## Worked example: minimum direct gaps of crystals of four elements

We start from a table of 13 crystals of four elements. The columns give the minimum direct gaps, which were obtained from rSCAN calculations run in GPAW. The structures used here were relaxed beforehand with PBEsol. The mean atomic mass needs no calculation of the electronic structure. The formula is enough to give it.

| crystal | minimum direct gap (eV) | mean atomic mass (u) |
|---|---|---|
| Ba2ZnTeO6 (Fm-3m) | 1.4 | 56 |
| Hg2PbSeS2 (I-4m2) | 0.8 | 125 |
| AlGaCu2O4 (P-3m1) | 2.6 | 36 |
| LuScTa2O8 (P2) | 4.6 | 59 |
| Sr2HfTiO6 (I4/m) | 3.2 | 50 |
| Sc2ZrPbO6 (I-42m) | 3.1 | 48 |
| MgCd2SeS2 (Imm2) | 2.1 | 65 |
| In3SbAsP (Cm) | 0.2 | 95 |
| Li2BeSiO4 (Pc) | 7.1 | 14 |
| KLaC2O6 (Cm) | 4.8 | 30 |
| Ca2ZrSnO6 (Fm-3m) | 4.6 | 39 |
| Ca2TiSnO6 (Pmm2) | 3.7 | 34 |
| ZrHfPb2O6 (Fm-3m) | 2.9 | 78 |

Here the two properties run against each other: where the minimum direct gap is larger, the mean atomic mass is usually lower. An exception appears with LuScTa2O8 and AlGaCu2O4. Although LuScTa2O8 has the larger minimum direct gap (4.6 eV against 2.6 eV), its mean atomic mass of 59 u is higher than the 36 u of AlGaCu2O4. Reading down the minimum direct gap column, Li2BeSiO4 has the largest value at 7.1 eV, and In3SbAsP has the smallest at 0.2 eV.